**Band gap, lattice parameter b and lattice parameter a for a set of crystals of space group C222 that contain oxygen**

Table entries give the band gap, lattice parameter b and lattice parameter a for 7 crystals of space group C222 that contain oxygen. These values come from PBE calculations carried out in SIESTA. Calculations of this kind do not show whether all of these crystals can be made. Some of them exist only on paper.

| crystal | band gap (eV) | b (Å) | a (Å) |
|---|---|---|---|
| ZrHfTi2O8 | 2.18 | 10.229 | 5.54 |
| ZrTi2NbO8 | 0.00 | 10.033 | 5.56 |
| ZrSi2O6 | 5.08 | 9.957 | 5.23 |
| HfSi2O6 | 4.99 | 9.885 | 5.23 |
| TaNbV2O8 | 0.00 | 9.845 | 5.51 |
| TiNb2VO8 | 0.00 | 9.753 | 5.55 |
| TiSi2O6 | 4.12 | 9.470 | 5.19 |

The lattice parameter a ranges from 5.19 Å for TiSi2O6 to 5.56 Å for ZrTi2NbO8. A larger band gap usually goes together with a smaller lattice parameter a in this table. The tendency does not hold for ZrSi2O6 and TiSi2O6: ZrSi2O6 has the larger band gap, 5.08 eV against 4.12 eV, but a larger lattice parameter a, 5.23 Å against 5.19 Å. The 3 crystals that contain silicon have a mean lattice parameter a of 5.22 Å. For the others, the mean is 5.54 Å.